# Calculated formation energy, density and mean nearest-neighbour distance of crystals of three elements

The table below lists the formation energy, density and mean nearest-neighbour distance of 10 crystals of three elements, calculated with LDA in CP2K 2026.2.

| crystal | formation energy (eV/atom) | density (g/cm³) | mean nearest-neighbour distance (Å) |
|---|---|---|---|
| CuBiF4 (R-3m) | −1.825 | 7.19 | 2.204 |
| Sc4Te3Se3 (P2/m) | −1.485 | 5.23 | 2.674 |
| ZnGe2O3 (C2/m) | −1.335 | 5.44 | 1.980 |
| Mo3Se2S4 (P1) | −0.966 | 5.94 | 2.411 |
| B4PN3 (P-6m2) | −0.468 | 2.32 | 1.559 |
| VBiSe4 (Cmcm) | −0.226 | 5.76 | 2.336 |
| Hg3Pb2Se5 (I-4m2) | −0.184 | 7.48 | 2.711 |
| In5BP6 (Cm) | −0.142 | 4.84 | 2.283 |
| Si2GeC (P3m1) | 0.366 | 4.04 | 2.026 |
| Si3GeC4 (Pmm2) | 0.438 | 3.93 | 1.858 |

The largest mean nearest-neighbour distance in the table belongs to Hg3Pb2Se5 (2.711 Å), the smallest to B4PN3 (1.559 Å). The table shows a tendency for the mean nearest-neighbour distance to be larger in crystals whose density is higher. The comparison of CuBiF4 with Sc4Te3Se3 departs from the trend: the density is 7.19 g/cm³ for CuBiF4 and 5.23 g/cm³ for Sc4Te3Se3, but the mean nearest-neighbour distance is 2.204 Å and 2.674 Å, so CuBiF4 has the smaller value.